Effective hole mass and mean nearest-neighbour distance of crystals that contain sulfur

We ran PW91 calculations in SIESTA for 9 crystals that contain sulfur and report their effective hole mass and mean nearest-neighbour distance in the following table.

| crystal | structure | hole mass (mₑ) | mean nearest-neighbour distance (Å) |
|---|---|---|---|
| Rb2K2Se3S3 | Cm | 2.19 | 2.7156 |
| Mg6ZnS7 | R-3m | 0.90 | 2.6154 |
| CdHgS2 | Pmn2_1 | 0.15 | 2.5776 |
| CdS | P6_3mc | 0.31 | 2.5754 |
| Cd6SeS5 | P3m1 | 0.40 | 2.5641 |
| MgCd4SeS4 | R3m | 0.40 | 2.5547 |
| MgS | P6_3mc | 0.75 | 2.4855 |
| CdZnS2 | P3m1 | 0.40 | 2.4238 |
| Zn4CdS5 | R3m | 0.54 | 2.3672 |

No clear tendency links the mean nearest-neighbour distance to the effective hole mass in this table. Rb2K2Se3S3 has the largest mean nearest-neighbour distance in the table, 2.7156 Å, and Zn4CdS5 the smallest, 2.3672 Å.